Computed change in volume per atom and distance to the site's neighbours of point defects in crystals that contain germanium

The table below holds calculated values of change in volume per atom and distance to the site's neighbours for 7 point defects in crystals that contain germanium. All of them come from r2SCAN runs in VASP.

| crystal | crystal structure | defect | change in volume (%) | mean distance to neighbours (Å) |
|---|---|---|---|---|
| Ni3PtSiGe | P3m1 | 16.7% Pd | -0.19 | 2.56 |
| KNaAl2Ge2 | P4mm | 6.25% Si | -0.20 | 2.55 |
| Si3Ge5 | Pmm2 | As-doped, cell of 32 atoms | 0.19 | 2.50 |
| Si4Ge | Cm | 16.7% Ga | 0.10 | 2.39 |
| ThGeO4 | I4_1/amd | Ta-doped, cell of 36 atoms | -3.13 | 2.24 |
| Zn4Si3GeN8 | P-4 | Al-doped, cell of 32 atoms | 0.19 | 1.92 |
| GeC7 | P-43m | B-doped, cell of 64 atoms | -2.39 | 1.61 |

The distance to the site's neighbours and the change in volume per atom show no clear relation in this table.